Here the ionisation energy and minimum direct gap of 14 films that contain arsenic are shown. Each value was calculated in VASP, with LAK as the method. The structures were not relaxed in these calculations. They had already been relaxed with PBE.

| crystal | crystal structure | film | ionisation energy (eV) | minimum direct gap (eV) |
|---|---|---|---|---|
| In3Sb2As(100) | I-4m2 | 9.2 Å | 4.8 | 0.9 |
| Al3Ga3Bi2SbAs3(010) | Cm | 6.4 Å | 4.9 | 0.5 |
| Al5B5Sb2As8(11-20) | – | 9 Å, Sb at the surface | 4.9 | 1.1 |
| Ga2SbAs(11-20) | P3m1 | 10.6 Å | 5.0 | 1.1 |
| GaInSbAs(11-20) | R3m | 8.8 Å | 5.0 | 1.2 |
| Ga3SbAs2(11-20) | P3m1 | 8.4 Å | 5.0 | 1.3 |
| B2SbAs(11-20) | P3m1 | 7.1 Å | 5.1 | 1.4 |
| AlBAs2(11-20) | – | 9 Å, As at the surface | 5.2 | 1.2 |
| Ga2In3As5(100) | I-4m2 | 4.3 Å | 5.3 | 1.5 |
| Al2Ga2InAs5(010) | Cm | 8.2 Å | 5.4 | 1.6 |
| AlInAs2(11-20) | R3m | 8.4 Å | 5.5 | 1.8 |
| Al3Ga2As5(11-20) | R3m | 8.1 Å | 5.5 | 2.0 |
| AlInAsP(11-20) | R3m | 8.2 Å | 5.6 | 2.0 |
| RbAsF6(11-20) | R-3 | 11.7 Å | 10.0 | 5.9 |

As a rule, crystals with a higher ionisation energy are seen to have a larger minimum direct gap as well, although there are exceptions. An exception to this tendency is formed by AlBAs2(11-20) and Ga3SbAs2(11-20). The ionisation energy of AlBAs2(11-20) is higher (5.2 eV against 5.0 eV), yet its minimum direct gap (1.2 eV) is smaller than that of Ga3SbAs2(11-20) (1.3 eV). Of all crystals in the table, RbAsF6(11-20) has the largest minimum direct gap, 5.9 eV, while Al3Ga3Bi2SbAs3(010) has the smallest minimum direct gap, 0.5 eV.